For 9 crystals of four elements, Poisson's ratio, volume per atom, Young's modulus and longitudinal speed of sound were computed at the SevenNet-l3i5 level with SevenNet, as listed below.

```
crystal             Poisson's ratio  volume per atom (Å³)  Young's modulus (GPa)  longitudinal speed of sound (km/s)
Ti2NbCN2 (I4mm)              0.2624                  10.3                  377.3                                8.68
HfTaSiC (R3m)                0.3021                  14.8                  204.4                                4.97
MgCd3Se2S2 (R3m)             0.3501                  27.2                   43.1                                3.94
Cd4Te2SeS (P4/mmm)           0.3219                  25.7                   62.1                                3.68
ZnSn2PbO4 (I4mm)             0.3227                  18.6                   38.6                                2.95
HfWMo2N4 (P2/m)              0.3316                  10.5                  306.3                                6.16
YBi3Se2O4 (Amm2)             0.3423                  18.9                   69.5                                3.62
BaZr2PbO6 (Pmm2)             0.2868                  15.4                  159.7                                5.55
Zn6WMoN8 (Pm)                0.3583                  12.6                  107.1                                5.25
```

Of all entries, Ti2NbCN2 reaches the highest Young's modulus (377.3 GPa), while ZnSn2PbO4 has the lowest (38.6 GPa). As a rule, the entries with higher Young's moduli also show higher longitudinal speeds of sound.

Compare YBi3Se2O4 with MgCd3Se2S2: Young's modulus 69.5 GPa and 43.1 GPa, longitudinal speed of sound 3.62 km/s and 3.94 km/s. Here the higher Young's modulus comes with the lower longitudinal speed of sound. 3 entries contain nitrogen. Their Young's modulus averages 263.6 GPa, compared with 96.2 GPa for the others.